**Calculated mean nearest-neighbour distance and density of states near the Fermi level of crystals that contain hafnium**

Using Quantum ESPRESSO 7.5 and rVV10, we obtained the mean nearest-neighbour distance and density of states near the Fermi level of 6 crystals that contain hafnium, listed in the table that follows. Unlike the calculated values, the mean atomic mass comes from the formula rather than from the calculations.

| crystal | mean atomic mass (u) | mean nearest-neighbour distance (Å) | DOS within 0.2 eV of the Fermi level (states/eV per atom) |
|---|---|---|---|
| HfC (P6_3/mmc) | 95.25 | 2.23 | 0.1 |
| ZrHfTe2Se2 (P2/m) | 113.81 | 2.78 | 0.2 |
| HfN (rock salt) | 96.25 | 2.29 | 0.3 |
| Hf2HC (R-3m) | 92.50 | 2.30 | 0.5 |
| Hf3Te2 (I4/mmm) | 158.13 | 2.98 | 0.5 |
| Hf2Cd (I4/mmm) | 156.46 | 3.08 | 0.7 |

The density of states near the Fermi level ranges from 0.1 states/eV per atom for HfC to 0.7 states/eV per atom for Hf2Cd. As a rule, though not a strict one, the mean nearest-neighbour distance increases along with the density of states near the Fermi level. One exception is given by HfN and ZrHfTe2Se2: the density of states near the Fermi level is higher for HfN (0.3 states/eV per atom) than for ZrHfTe2Se2 (0.2 states/eV per atom), while the mean nearest-neighbour distance is smaller for HfN (2.29 Å) than for ZrHfTe2Se2 (2.78 Å).